### Band gap, lattice parameter a and density of crystals of space group R-3c

The following table gives the band gap, lattice parameter a and density of 7 crystals of space group R-3c. The values are results of SCAN+rVV10 calculations carried out in VASP. The mean atomic mass is not a calculated result. It follows directly from the chemical formula.

\begin{tabular}{lrrrr}
\hline
crystal & mean atomic mass (u) & band gap (eV) & a (Å) & density (g/cm³) \\
\hline
ScBO3 & 21 & 4.9 & 4.76 & 3.461 \\
LaInO3 & 60 & 3.6 & 5.88 & 7.184 \\
LaGaO3 & 51 & 4.4 & 5.52 & 7.262 \\
LuBO3 & 47 & 5.7 & 4.92 & 6.979 \\
YGaO3 & 41 & 4.9 & 5.42 & 6.296 \\
LaAlO3 & 43 & 4.4 & 5.35 & 6.582 \\
TiBiO3 & 61 & 0.0 & 5.73 & 8.437 \\
\hline
\end{tabular}

On the whole, the band gap is smaller where the lattice parameter a is larger. A departure from this is found for LaInO3 and TiBiO3. Although the lattice parameter a of LaInO3 is larger (5.88 Å versus 5.73 Å), its band gap is larger (3.6 eV versus 0.0 eV). No crystal in the table exceeds LuBO3 in band gap (5.7 eV), and none falls below TiBiO3 (0.0 eV).